On the bulk modulus, Young's modulus and Poisson's ratio of crystals of space group P-3m1

In this section we turn to 11 crystals of space group P-3m1, whose bulk modulus, Young's modulus and Poisson's ratio were calculated with PET-MAD-S 1.6+D3(BJ) using UPET and are set out in the table below.

| crystal | bulk modulus (GPa) | Young's modulus (GPa) | Poisson's ratio |
|---|---|---|---|
| Sc2GaN3 | 225.52 | 328.4 | 0.26 |
| W2TeS3 | 58.81 | 82.1 | 0.27 |
| Ga4Te3Se | 27.65 | 43.4 | 0.24 |
| HfSnSe2S2 | 41.11 | 63.1 | 0.24 |
| PtSn3S8 | 42.61 | 64.9 | 0.25 |
| Sc2InN3 | 201.08 | 330.9 | 0.23 |
| Cs3Cd2PbF9 | 56.83 | 62.0 | 0.32 |
| Rb4TiPtCl12 | 17.41 | 20.8 | 0.30 |
| YSc2N3 | 176.20 | 349.7 | 0.17 |
| ZrSn3Se8 | 35.69 | 49.5 | 0.27 |
| Sc2AlN3 | 221.54 | 408.5 | 0.19 |

A tendency can be seen between the two properties, in that a higher Poisson's ratio usually comes with a lower Young's modulus. A departure from this tendency is seen for W2TeS3 and Ga4Te3Se. Of the two, W2TeS3 has the higher Poisson's ratio, 0.27 compared with 0.24, whereas its Young's modulus, 82.1 GPa, is higher than the 43.4 GPa of Ga4Te3Se. Among the 4 crystals that contain nitrogen, the Poisson's ratio is 0.21 on average, while the remaining crystals give a mean of 0.27. Among these crystals the Poisson's ratio is highest for Cs3Cd2PbF9, at 0.32, and lowest for YSc2N3, at 0.17. The series Sc2AlN3 0.19, Sc2GaN3 0.26, Sc2InN3 0.23 differs only in one element, taken from successively lower rows of the same group, yet the Poisson's ratio follows no steady course.